In this exercise we work with 15 crystals that contain palladium, whose density of states near the Fermi level and maximum atomic spin moment were computed at the PBE level in SIESTA 5.4.2. The crystal structures used here had previously been relaxed with PBEsol. Only the mean atomic mass was obtained without calculation, simply from the formula.

```json
[
  {"crystal": "Ni3Pd", "structure": "Fm-3m", "DOS within 0.2 eV of the Fermi level (states/eV per atom)": 1.6, "max. spin moment of an atom (μB)": 0.636, "mean atomic mass (u)": 70.62},
  {"crystal": "Ni5Pd2Pt", "structure": "P4/mmm", "DOS within 0.2 eV of the Fermi level (states/eV per atom)": 1.6, "max. spin moment of an atom (μB)": 0.763, "mean atomic mass (u)": 87.67},
  {"crystal": "NiPd", "structure": "R-3m", "DOS within 0.2 eV of the Fermi level (states/eV per atom)": 1.5, "max. spin moment of an atom (μB)": 0.815, "mean atomic mass (u)": 82.56},
  {"crystal": "Ni2PdPt2", "structure": "Imm2", "DOS within 0.2 eV of the Fermi level (states/eV per atom)": 1.5, "max. spin moment of an atom (μB)": 0.820, "mean atomic mass (u)": 122.79},
  {"crystal": "Co3Pd", "structure": "Imm2", "DOS within 0.2 eV of the Fermi level (states/eV per atom)": 0.9, "max. spin moment of an atom (μB)": 1.746, "mean atomic mass (u)": 70.80},
  {"crystal": "Co3Pd2", "structure": "I4/mmm", "DOS within 0.2 eV of the Fermi level (states/eV per atom)": 1.0, "max. spin moment of an atom (μB)": 1.911, "mean atomic mass (u)": 77.93},
  {"crystal": "CoNi4Pd5", "structure": "P-6m2", "DOS within 0.2 eV of the Fermi level (states/eV per atom)": 1.7, "max. spin moment of an atom (μB)": 1.922, "mean atomic mass (u)": 82.58},
  {"crystal": "Fe2Pd", "structure": "P6_3/mmc", "DOS within 0.2 eV of the Fermi level (states/eV per atom)": 1.1, "max. spin moment of an atom (μB)": 2.954, "mean atomic mass (u)": 72.70},
  {"crystal": "Fe3Pd2", "structure": "I4/mmm", "DOS within 0.2 eV of the Fermi level (states/eV per atom)": 0.7, "max. spin moment of an atom (μB)": 2.970, "mean atomic mass (u)": 76.08},
  {"crystal": "Fe2Ni4PdPt", "structure": "Pmmm", "DOS within 0.2 eV of the Fermi level (states/eV per atom)": 0.7, "max. spin moment of an atom (μB)": 3.065, "mean atomic mass (u)": 81.00},
  {"crystal": "FePd", "structure": "CsCl type", "DOS within 0.2 eV of the Fermi level (states/eV per atom)": 1.4, "max. spin moment of an atom (μB)": 3.148, "mean atomic mass (u)": 81.13},
  {"crystal": "Mn2Ni5Pd", "structure": "Pmmm", "DOS within 0.2 eV of the Fermi level (states/eV per atom)": 1.0, "max. spin moment of an atom (μB)": 3.197, "mean atomic mass (u)": 63.72},
  {"crystal": "MnCoNiPd", "structure": "Pmm2", "DOS within 0.2 eV of the Fermi level (states/eV per atom)": 0.7, "max. spin moment of an atom (μB)": 3.508, "mean atomic mass (u)": 69.75},
  {"crystal": "Mn3FeNiPd3", "structure": "Imm2", "DOS within 0.2 eV of the Fermi level (states/eV per atom)": 0.8, "max. spin moment of an atom (μB)": 3.728, "mean atomic mass (u)": 74.83},
  {"crystal": "Mn3AuPd2", "structure": "Cmmm", "DOS within 0.2 eV of the Fermi level (states/eV per atom)": 0.6, "max. spin moment of an atom (μB)": 3.869, "mean atomic mass (u)": 95.77}
]
```

Of all entries, Mn3AuPd2 shows the largest maximum atomic spin moment (3.869 μB), while Ni3Pd shows the smallest (0.636 μB). Maximum atomic spin moment and density of states near the Fermi level tend to move in opposite directions here, a larger maximum atomic spin moment mostly coming with a lower density of states near the Fermi level. FePd runs against this trend. Its maximum atomic spin moment is larger than that of Co3Pd (3.148 μB against 1.746 μB), yet its density of states near the Fermi level is higher (1.4 states/eV per atom against 0.9 states/eV per atom). Turning to CoNi4Pd5 and NiPd, we meet another exception. The maximum atomic spin moment is larger for CoNi4Pd5 (1.922 μB) than for NiPd (0.815 μB), yet the density of states near the Fermi level of CoNi4Pd5 is higher, at 1.7 states/eV per atom compared with 1.5 states/eV per atom for NiPd. These calculations say nothing about whether each crystal can be made, and some are known only on paper.